Crystals of space group Amm2: formation energy, mean nearest-neighbour distance and minimum direct gap

This section reports calculated formation energy, mean nearest-neighbour distance and minimum direct gap for 7 crystals of space group Amm2. All values come from r2SCAN calculations carried out in VASP.

| crystal | formation energy (eV/atom) | mean nearest-neighbour distance (Å) | minimum direct gap (eV) |
|---|---|---|---|
| NbAlPb2O6 | −2.40 | 2.035 | 1.851 |
| AlGa2In3N6 | −0.16 | 2.106 | 1.677 |
| Ag5PS4Cl2 | −0.41 | 2.337 | 2.140 |
| CsSnIBr2 | −1.38 | 3.175 | 0.423 |
| Hf3TiO8 | −3.70 | 1.994 | 3.317 |
| ZnSiO3 | −2.41 | 1.699 | 3.493 |
| Si5Ge3 | 0.01 | 2.376 | 0.810 |

The highest formation energy in the table belongs to Si5Ge3 (0.01 eV/atom). The lowest formation energy belongs to Hf3TiO8 (−3.70 eV/atom). Crystals with a higher formation energy tend, on the whole, to have a larger mean nearest-neighbour distance as well.

AlGa2In3N6 and CsSnIBr2 illustrate an exception: the formation energy of AlGa2In3N6 (−0.16 eV/atom) is higher than that of CsSnIBr2 (−1.38 eV/atom), but the mean nearest-neighbour distance of AlGa2In3N6 (2.106 Å) is smaller than that of CsSnIBr2 (3.175 Å). The 3 crystals that contain oxygen have a mean formation energy of −2.84 eV/atom, against −0.48 eV/atom for the rest.